This table gathers calculated values of estimated Vickers hardness and lattice parameter a for 9 crystals of space group P-43m that contain phosphorus. The calculations used PBEsol and were run in VASP 6.6.1.

```
crystal  estimated Vickers hardness (GPa)  a (Å)
Ga4Sb3P                              5.15  5.945
AlIn3P4                              5.30  5.771
GaIn3P4                              5.47  5.767
Al4AsP3                              6.66  5.522
Al3BP4                               8.74  5.241
Ga4PN3                              12.33  4.742
B4As3P                              20.45  4.712
B4AsP3                              23.12  4.584
B4P3N                               27.88  4.313
```

In this table the lattice parameter a and the estimated Vickers hardness put the crystals in exactly opposite order. The 4 crystals that contain boron have a mean estimated Vickers hardness of 20.05 GPa, compared with 6.98 GPa for the rest. Among these crystals, B4P3N has the highest estimated Vickers hardness (27.88 GPa) and Ga4Sb3P the lowest (5.15 GPa).